The outward shift of the neighbours, maximum shift of a host atom and defect formation energy of 8 point defects in crystals that contain silicon were computed with UPET, using PET-MAD-S 1.6, and are shown in the following table.

```
crystal    crystal structure                                                                                                 defect  mean outward shift of neighbours (Å)  max. shift of a host atom (Å)  defect formation energy (eV)
TiVSi2                  Pmmm                                                                     Ti-on-V antisite, cell of 32 atoms                                  0.05                           0.09                        −0.458
Si2Ge9Sn                P3m1                                                      Ge-on-Si antisite (site 1 of 2), cell of 36 atoms                                  0.05                           0.05                        −0.067
SiGe5                   Imm2  Si-on-Ge antisite (next to 2 Ge and 2 Si), −0.75% biaxial strain in the (001) plane, cell of 54 atoms                                 −0.04                           0.04                        −0.032
SnGeSiC               P6_3mc                                                                    Sn-on-Si antisite, cell of 32 atoms                                  0.19                           0.19                         1.356
Ba3Al2Si2               Immm                                                                           Al vacancy, cell of 34 atoms                                  0.21                           0.27                         1.429
SiGe6Sn3                 R3m                                                             Sn vacancy (site 3 of 3), cell of 29 atoms                                 −0.45                           0.46                         2.427
SiGe7                   P3m1                                                             Ge vacancy (site 4 of 7), cell of 31 atoms                                 −0.30                           0.37                         2.603
Si11Sn                    Cm                                                            Si vacancy (site 3 of 11), cell of 23 atoms                                  0.21                           0.89                         2.914
```

Of the crystals in the table, the Si vacancy in Si11Sn has the largest maximum shift of a host atom (0.89 Å) and the Si-on-Ge antisite in SiGe5 the smallest (0.04 Å). On the whole, a higher defect formation energy goes together with a larger maximum shift of a host atom in this table. Compare the Si-on-Ge antisite in SiGe5 with the Ti-on-V antisite in TiVSi2. The defect formation energy of the Si-on-Ge antisite in SiGe5 is higher (−0.032 eV against −0.458 eV), while its maximum shift of a host atom is smaller (0.04 Å against 0.09 Å), contrary to the tendency.